## Computed volume per atom and band gap on the k-point mesh of crystals that contain nickel

For 16 crystals that contain nickel, I calculated the volume per atom and band gap on the k-point mesh with PBE+U in VASP, and the results are in the table below. A gap below 0.1 eV counts as zero.

| crystal | structure | volume per atom (Å³) | gap on the k-point mesh (eV) |
|---|---|---|---|
| Li5CrNi4O10 | R-3m | 8.8 | 0.00 |
| ScNiBO4 | Pmc2_1 | 10.4 | 3.25 |
| Cr3Co2NiO8 | R-3m | 10.6 | 0.00 |
| ErNi6AgO8 | R-3 | 11.4 | 1.14 |
| CoNiSnO4 | Imma | 11.8 | 1.05 |
| HfNb2NiO8 | P2 | 11.9 | 2.91 |
| NaNiRhF6 | P4_2nm | 12.6 | 1.72 |
| FeNiAu2F7 | Imma | 14.0 | 0.37 |
| GdNi3Si2 | Imma | 14.2 | 0.00 |
| EuNi4Ge2 | P4_2/mnm | 14.8 | 0.00 |
| K4MnNi3F12 | R-3m | 14.8 | 4.18 |
| K3CaNi2F9 | P4/mmm | 15.0 | 5.04 |
| RbKNiF4 | P4/mmm | 16.4 | 5.57 |
| GdGa10Ni2 | Cmcm | 16.8 | 0.00 |
| Ba2Tl2NiO6 | Aea2 | 16.9 | 0.00 |
| Gd6Cd4Ni13 | Im-3m | 17.1 | 0.00 |

The volume per atom and the band gap on the k-point mesh don't seem to be related in any clear way here.